## Substitution energy and density of states near the Fermi level computed for point defects in crystals that contain antimony

For 13 point defects in crystals that contain antimony, substitution energy and density of states near the Fermi level were calculated with PBEsol using Quantum ESPRESSO 7.5. The results are given below.

\begin{tabular}{lrrrr}
\hline
crystal & crystal structure & defect & substitution energy (eV) & DOS within 0.4 eV of the Fermi level (states/eV per atom) \\
\hline
Sb & R-3m & Cd-doped, cell of 32 atoms & 0.428 & 0.319 \\
Ga3Sb2As & P3m1 & Se-doped, cell of 24 atoms & -0.190 & 0.126 \\
PtBiSb & R3 & Si-doped, cell of 24 atoms & 0.331 & 0.313 \\
PtSb2 & Pa-3 & Au-doped, cell of 24 atoms & 1.286 & 0.241 \\
SrAg4SbAs & R3m & Si-doped, cell of 28 atoms & 0.684 & 0.198 \\
SrAg4Sb2 & R-3m & Bi-doped, cell of 28 atoms & 0.383 & 0.179 \\
PdSb & NiAs type & Pt-doped, cell of 32 atoms & 0.073 & 0.470 \\
YSb & rock salt & Hf-doped, cell of 32 atoms & 1.532 & 0.190 \\
CaZn2Sb2 & P-3m1 & As-doped, cell of 30 atoms & -0.416 & 0.063 \\
In3Sb2As & P3m1 & Mg-doped, cell of 24 atoms & -0.008 & 0.155 \\
GaInSbP & P3m1 & Pb-doped, cell of 36 atoms & 0.991 & 0.223 \\
Al2Ga2Sb3As & R3m & Cd-doped, cell of 32 atoms & 0.753 & 0.122 \\
Cu4SbAs & P4mm & Si-doped, cell of 24 atoms & 0.082 & 0.298 \\
\hline
\end{tabular}

Density of states near the Fermi level and substitution energy do not follow each other in any evident way here. The largest value of density of states near the Fermi level is found for Pt-doped PdSb, the smallest for As-doped CaZn2Sb2. The two values are 0.470 states/eV per atom and 0.063 states/eV per atom. The defects carry no charge, and the pure elements serve as the reservoirs for exchanged atoms.